Here we collect the Fermi velocity, mean nearest-neighbour distance and density of 15 crystals that contain scandium. The values come from calculations with SCAN, run in VASP 6.6.1. Unlike the other columns, the mean atomic mass is not computed. It is fixed by the formula.

```
crystal	structure	mean Fermi velocity (×10⁵ m/s)	mean nearest-neighbour distance (Å)	density (g/cm³)	mean atomic mass (u)
ScPt3	Cu3Au type	4.29	2.7804	17.21	158
ScTa	P4/mmm	3.79	2.8502	9.54	113
ScInTe2	R-3m	2.41	3.0599	5.58	104
ScSb	rock salt	6.96	2.9309	5.50	83
MgSc2Tl	Heusler	2.13	3.0666	5.96	80
Sc2TeSe	R-3m	3.33	2.7699	5.39	74
ScNi2Sn	Heusler	3.97	2.6778	7.89	70
Sc2GeSe	R-3m	5.58	2.7236	4.82	60
ScNi	CsCl type	6.12	2.7185	5.56	52
Sc2PSe	R-3m	5.66	2.6524	4.24	50
ScS	rock salt	7.53	2.6060	3.61	39
ScP2	P6/mmm	8.77	2.5489	3.52	36
CuScO2	P4/mmm	5.29	2.0321	5.61	35
ScB2	P6/mmm	6.28	2.0478	3.69	22
ScBN2	P4/mmm	4.60	2.1025	3.74	21
```

Of all crystals here, ScP2 has the highest Fermi velocity, with 8.77 ×10⁵ m/s. At the other end is MgSc2Tl, with 2.13 ×10⁵ m/s. There is an inverse trend between the Fermi velocity and the density. Crystals with a higher Fermi velocity mostly show a lower density.

ScPt3 and ScInTe2 break the pattern. The Fermi velocity is 4.29 ×10⁵ m/s for ScPt3 and 2.41 ×10⁵ m/s for ScInTe2. The density is 17.21 g/cm³ for ScPt3 and 5.58 g/cm³ for ScInTe2, so that of ScPt3 is higher. This is not the only exception. For ScSb and ScBN2, the Fermi velocity is 6.96 ×10⁵ m/s and 4.60 ×10⁵ m/s, so ScSb has the higher Fermi velocity. The density is 5.50 g/cm³ for ScSb and 3.74 g/cm³ for ScBN2, so the density of ScSb is higher.